# Crystals that contain lead: densities of states near the Fermi level from calculations

For 8 crystals that contain lead we calculated the densities of states near the Fermi level with LAK in VASP 6.6.1, and the table collects the results. Before any of this, the structures had already been relaxed with PBE. Keep in mind that the mean atomic mass comes from the formula, not from the calculations.

```
crystal             mean atomic mass (u)  DOS within 0.2 eV of the Fermi level (states/eV per atom)
SiSn3Pb (R3m)                     118.28                                                      0.116
ZrTi2Sn2Pb2 (Fmmm)                119.83                                                      0.673
HgPb2TeS2 (I4mm)                  134.45                                                      0.298
LaSn2Pb (P4/mmm)                  145.88                                                      0.568
Si4Ge5Pb (R3m)                     68.27                                                      0.099
SiGe2Pb (P3m1)                     95.14                                                      0.151
Li4CdPdPb2 (R3m)                   82.62                                                      0.273
Pd5SnPb (R3m)                     122.57                                                      0.495
```

If you sort by mean atomic mass, the density of states near the Fermi level tends to climb along with it. It is a tendency, not a strict rule. One pair that breaks the pattern is SiSn3Pb and Li4CdPdPb2. The mean atomic mass of SiSn3Pb is 118.28 u and that of Li4CdPdPb2 is 82.62 u, yet the density of states near the Fermi level of SiSn3Pb, 0.116 states/eV per atom, is lower than the 0.273 states/eV per atom of Li4CdPdPb2.

The same thing happens with HgPb2TeS2 and ZrTi2Sn2Pb2. HgPb2TeS2 has a higher mean atomic mass than ZrTi2Sn2Pb2 (134.45 u versus 119.83 u), and still its density of states near the Fermi level is lower, 0.298 states/eV per atom compared with 0.673 states/eV per atom. SiSn3Pb and ZrTi2Sn2Pb2 have nearly the same mean atomic mass, 118.28 u and 119.83 u, but their density of states near the Fermi level differs clearly: 0.116 states/eV per atom against 0.673 states/eV per atom. Group the crystals into those that contain silicon, 3 of them, and the others. The mean density of states near the Fermi level is 0.122 states/eV per atom for the first group and 0.461 states/eV per atom for the second. The density of states near the Fermi level is highest for ZrTi2Sn2Pb2 (0.673 states/eV per atom) and lowest for Si4Ge5Pb (0.099 states/eV per atom).